**Calculated Young's modulus, volume per atom and Poisson's ratio of crystals with the Heusler structure that contain platinum**

Listed below are 7 crystals with the Heusler structure that contain platinum with their Young's modulus, volume per atom and Poisson's ratio. All values were computed with PET-OMat-S using UPET.

```
crystal	Young's modulus (GPa)	volume per atom (Å³)	Poisson's ratio
Ti2PtMo	213.75	15.54	0.310
Ti2CrPt	196.95	14.75	0.320
Ti2NbPt	166.73	16.11	0.333
LiIn2Pt	80.38	18.05	0.341
Ti2VPt	138.38	15.18	0.351
TiAl2Pt	110.92	15.19	0.365
Al2NiPt	117.72	13.46	0.385
```

No crystal in the table exceeds Al2NiPt in Poisson's ratio (0.385), and none falls below Ti2PtMo (0.310). The table shows a broad inverse relation between Young's modulus and Poisson's ratio: a higher Young's modulus usually accompanies a lower Poisson's ratio. An exception is Al2NiPt: its Young's modulus is higher than that of LiIn2Pt (117.72 GPa against 80.38 GPa), yet its Poisson's ratio is higher (0.385 against 0.341).